For 11 films that contain tin, the table gives the electron affinity and minimum direct gap as calculated with PBEsol in CP2K 2026.2. The structures had been relaxed with PBE before these calculations.

\begin{tabular}{lrrrr}
\hline
crystal & crystal structure & film & electron affinity (eV) & minimum direct gap (eV) \\
\hline
SrSnSe2(11-20) & R-3m & 4.4 Å & 2.474 & 2.02 \\
MgSn2O3(010) & P2\_1/m & 6.0 Å & 3.115 & 1.64 \\
Si2Ge3Sn(11-20) & P3m1 & 8.2 Å, H-capped & 3.182 & 1.11 \\
Si4GeSn(100) & Imm2 & 6.0 Å, H-capped & 3.502 & 1.05 \\
SnSe(001) & rock salt & 6.0 Å & 3.571 & 0.67 \\
Ge3Sn(11-20) & R3m & 6.4 Å, H-capped & 3.740 & 1.20 \\
Sr2TiSnO6(100) & I4/m & 8.5 Å & 3.966 & 2.32 \\
ZnSnO3(0001) & R-3 & 4.8 Å & 4.599 & 2.40 \\
SnSiO4(010) & Cmmm & 9.8 Å & 5.777 & 1.24 \\
HfSnO4(010) & Cmmm & 13.8 Å & 5.995 & 1.52 \\
CdSnO3(001) & C2/m & 7.2 Å & 6.527 & 1.20 \\
\hline
\end{tabular}

In the table, the largest electron affinity belongs to CdSnO3(001) (6.527 eV) and the smallest electron affinity to SrSnSe2(11-20) (2.474 eV). No clear relation between minimum direct gap and electron affinity appears in these data. The 6 crystals that contain oxygen have a mean electron affinity of 4.997 eV, the others one of 3.294 eV.